# Calculated maximum shift of a host atom, defect formation energy and outward shift of the neighbours of point defects in crystals that contain potassium

The maximum shift of a host atom, defect formation energy and outward shift of the neighbours of the 16 point defects in crystals that contain potassium in the following table are calculated values, obtained with SevenNet-0 as implemented in SevenNet 0.13.0.

```
crystal    crystal structure                                                               defect  max. shift of a host atom (Å)  defect formation energy (eV)  mean outward shift of neighbours (Å)
KCl                     Immm   K vacancy, −1% biaxial strain in the (110) plane, cell of 31 atoms                           0.14                          −0.6                                   0.1
KPt2S3                  R-3m                                          K vacancy, cell of 23 atoms                           0.09                           1.9                                   0.0
KCrS2                   R-3m                                          S vacancy, cell of 27 atoms                           0.24                           2.0                                   0.2
K2PtH6                 Fm-3m                                          K vacancy, cell of 35 atoms                           0.03                           2.0                                   0.0
KLiTe                 P4/nmm  Te vacancy, −1% biaxial strain in the (001) plane, cell of 23 atoms                           0.36                           2.2                                   0.3
K4I3Cl                 Pm-3m                   K vacancy (next to 2 Cl and 4 I), cell of 31 atoms                           0.38                           2.3                                   0.1
K2SnO3                  Pnma                                          K vacancy, cell of 23 atoms                           0.27                           3.2                                   0.1
KNa4Cl5                 Immm                           Na vacancy (site 1 of 2), cell of 29 atoms                           0.29                           3.3                                   0.2
K2NbSbO6                Pmm2                            O vacancy (site 3 of 5), cell of 29 atoms                           0.31                           3.5                                   0.2
KNbO3                   P4mm                            O vacancy (6-fold site), cell of 29 atoms                           0.49                           4.1                                   0.5
KBe2BO3F2                R32                                          F vacancy, cell of 35 atoms                           0.54                           4.9                                   0.5
K2TaNbO6              P4/mmm                           O vacancy (next to 2 Ta), cell of 29 atoms                           0.18                           5.1                                   0.2
RbKMg2F6              P4/mmm                            F vacancy (site 1 of 3), cell of 29 atoms                           0.13                           5.3                                   0.1
RbKAl2F8                Cmmm                            F vacancy (site 3 of 3), cell of 23 atoms                           0.21                           5.4                                   0.2
K3Ta2NbO9             P4/mmm                            O vacancy (site 1 of 4), cell of 29 atoms                           0.14                           5.5                                   0.1
KBa2Nb3O9              P-3m1                            O vacancy (site 1 of 2), cell of 29 atoms                           0.12                           5.6                                   0.1
```

At one end of the range stands the F vacancy in KBe2BO3F2, whose maximum shift of a host atom of 0.54 Å is the largest in the table, and at the other end the K vacancy in K2PtH6, with 0.03 Å. In general, a larger outward shift of the neighbours goes along with a larger maximum shift of a host atom in this set. This is not without exceptions. The O vacancy in K2TaNbO6, whose outward shift of the neighbours of 0.2 Å is larger than that of the K vacancy in K4I3Cl (0.1 Å), has a maximum shift of a host atom of 0.18 Å, which is smaller than the 0.38 Å of the K vacancy in K4I3Cl. The defects are neutral, and their energies refer to atoms exchanged with the pure elements.